This table collects 12 point defects in crystals that contain nickel together with their defect formation energy and density of states near the Fermi level. The values come from calculations with PBEsol, run in Quantum ESPRESSO.

```
crystal     crystal structure                                                                   defect  defect formation energy (eV)  DOS within 0.4 eV of the Fermi level (states/eV per atom)
ZnNi                   P4/mmm                                      Zn-on-Ni antisite, cell of 32 atoms                          0.08                                                       0.38
Ti2NiPdSi4                 Pm  Pd-on-Si antisite (next to 2 Ni, 1 Pd, 3 Si and 4 Ti), cell of 32 atoms                          0.32                                                       0.45
YNi2B2C                I4/mmm                                              C vacancy, cell of 29 atoms                          0.73                                                       0.41
Mg3Ni20B6               Fm-3m                        Mg-on-Ni antisite (3-fold site), cell of 29 atoms                          0.97                                                       0.65
NiS2                     Pa-3                                             Ni vacancy, cell of 23 atoms                          1.04                                                       0.68
ZnNi2Ge               Heusler                                             Ge vacancy, cell of 31 atoms                          1.71                                                       0.52
CoNiCu                   I4mm                                             Ni vacancy, cell of 26 atoms                          1.80                                                       1.03
MnNi2Si               Heusler                                      Mn-on-Si antisite, cell of 32 atoms                          1.90                                                       0.72
TiNiSi4                  R-3m                                             Ni vacancy, cell of 23 atoms                          2.12                                                       0.39
SrHfNi2Sb2                R3m                                             Sr vacancy, cell of 23 atoms                          2.76                                                       0.26
Co3NiSi8                 Cmmm                                        Si interstitial, cell of 25 atoms                          3.17                                                       0.24
ZrZnNi4                 F-43m                                      Ni-on-Zr antisite, cell of 24 atoms                          3.33                                                       0.89
```

For this set of crystals, there is no clear link between the defect formation energy and the density of states near the Fermi level. The highest density of states near the Fermi level belongs to the Ni vacancy in CoNiCu (1.03 states/eV per atom), and the lowest to the Si interstitial in Co3NiSi8 (0.24 states/eV per atom). All defects here are neutral, and their energies are for atoms exchanged with the pure elements.